Minimum direct gaps of crystals of two elements

We begin with a table of 11 crystals of two elements and their minimum direct gaps. The values come from calculations with LDA, carried out in Elk. Before these calculations, the structures had been relaxed with another method, PBE+D3(BJ). We should keep in mind that the mean atomic mass is taken from the formula. It is not a calculated result.

```
crystal    structure  mean atomic mass (u)  minimum direct gap (eV)
SnO2       CdI2 type                 50.24                      1.7
BP       zinc blende                 20.89                      3.4
PdBr2           C2/c                 88.74                      0.9
ZnCl2       P4_2/nmc                 45.43                      3.5
SiS2           I-42d                 30.74                      2.8
AlCl3           C2/m                 33.33                      5.0
SiSe2           Ibam                 62.01                      1.6
RuSe2           Pa-3                 86.34                      0.6
CuI         wurtzite                 95.22                      1.1
HfS2       CdI2 type                 80.87                      1.6
ZnSe          P4/nmm                 72.18                      1.4
```

The minimum direct gap of AlCl3, 5.0 eV, is the largest in the table, while that of RuSe2, 0.6 eV, is the smallest. The mean atomic mass and the minimum direct gap tend to move in opposite directions: where the mean atomic mass is higher, the minimum direct gap is mostly smaller.

The tendency is not without exceptions. Compare ZnCl2 with SiS2: the mean atomic mass of ZnCl2, 45.43 u, is higher than the 30.74 u of SiS2, and yet the minimum direct gap of ZnCl2, 3.5 eV, is larger than that of SiS2, 2.8 eV. On average, the minimum direct gap is 1.2 eV for the 3 crystals that contain selenium and 2.5 eV for the rest.